Calculated values of the densities of states near the Fermi level are given below for 15 crystals that contain hafnium. They were obtained with LAK, using VASP. Relaxation of the crystal structures had been carried out with r2SCAN before the present calculations were made. Unlike the other quantities, the mean atomic mass follows from the formula and is not a calculated result.

```
crystal	structure	DOS within 0.2 eV of the Fermi level (states/eV per atom)	mean atomic mass (u)
Hf3VC2N2	R3m	0.325	79.8
Ca3Hf3Cd2C2	P-4m2	0.714	90.5
Hf4TiB5	Immm	0.529	81.6
HfTiC	R3m	0.619	79.5
HfNb2N3	I4/mmm	0.276	67.7
Hf3TiN4	Pm-3m	0.379	79.9
ZrHfCN	Cm	0.220	73.9
Hf2TiWC4	C2/m	0.287	79.6
HfTi3	P6_3/mmc	0.811	80.5
ZrHfNbN3	P3m1	0.346	67.4
Hf2MoN3	P-3m1	0.441	82.5
Hf3B2	P4/mbm	0.863	111.4
HfMoN2	P-6m2	0.354	75.6
HfTiIr2Si4	Pm	0.480	90.4
ZrHfTa2NbC5	Imm2	0.287	78.5
```

A tendency is seen for the density of states near the Fermi level to increase with the mean atomic mass: crystals with a higher mean atomic mass mostly show a higher density of states near the Fermi level. The tendency does not hold for Hf3TiN4 and HfTiC. Here Hf3TiN4 has the higher mean atomic mass (79.9 u, against 79.5 u for HfTiC), but its density of states near the Fermi level, 0.379 states/eV per atom, is lower than the 0.619 states/eV per atom found for HfTiC.